Band gaps of crystals that contain zinc

The band gaps listed here for 12 crystals that contain zinc are calculated values (optB86b-vdW, VASP). The calculations use structures relaxed previously with PBE. The mean atomic mass is given by the formula rather than calculated.

```
crystal             band gap (eV)  mean atomic mass (u)
CsYZnTe3 (Cmcm)             1.378                 111.7
ZnCdSeS (Pmm2)              0.812                  72.2
ZnPb (R-3m)                 0.000                 136.3
ZnCdPb6Se8 (P2/m)           0.462                 128.3
Zn3TeS2 (P3m1)              0.171                  64.6
Zn4SeS3 (R3m)               1.395                  54.6
TiZn2Ni2Au (P4mm)           0.000                  82.2
MnZn3 (Cu3Au type)          0.000                  62.8
ZnBeO2 (P3m1)               2.196                  26.6
Li2ZnSi3 (P3m1)             0.000                  27.3
CsLaZnTe3 (Cmcm)            1.532                 120.0
Zn3Ge3B2C2 (P-6m2)          0.000                  46.0
```

Although CsYZnTe3 and Zn4SeS3 almost match in band gap, at 1.378 eV and 1.395 eV, their mean atomic masses differ clearly, at 111.7 u and 54.6 u. The table shows no clear relation between band gap and mean atomic mass.